## Table of effective electron mass, elastic constant C44 and elastic constant C12 for crystals that contain barium

The table lists the effective electron mass, elastic constant C44 and elastic constant C12 of 8 crystals that contain barium. All values were calculated with PBEsol in Quantum ESPRESSO.

| crystal | electron mass (mₑ) | C44 (GPa) | C12 (GPa) |
|---|---|---|---|
| BaMg2As2 (P-3m1) | 0.358 | 40.5 | 27.36 |
| Ba2CaF6 (P-3m1) | 0.500 | 31.0 | 54.60 |
| BaAlSiH (P3m1) | 0.269 | 44.6 | 33.34 |
| BaPH (R3m) | 0.422 | 26.5 | 24.72 |
| BaCa2S3 (P-3m1) | 0.412 | 43.6 | 30.28 |
| Ba2ZnWO6 (Fm-3m) | 1.467 | 85.1 | 119.55 |
| Ba2MgTeO6 (Fm-3m) | 0.335 | 95.6 | 82.86 |
| Ba2LiBrO6 (Fm-3m) | 0.466 | 68.1 | 72.18 |

Of all the crystals, Ba2ZnWO6 has the highest elastic constant C12. It is 119.55 GPa. At the other end stands BaPH, with 24.72 GPa. Crystals with a higher elastic constant C44 mostly have a higher elastic constant C12 as well. Not every pair follows the trend. Take BaCa2S3 and Ba2CaF6, with an elastic constant C44 of 43.6 GPa and 31.0 GPa. The elastic constant C12 values are 30.28 GPa and 54.60 GPa. So the elastic constant C12 of BaCa2S3 is lower, against the trend.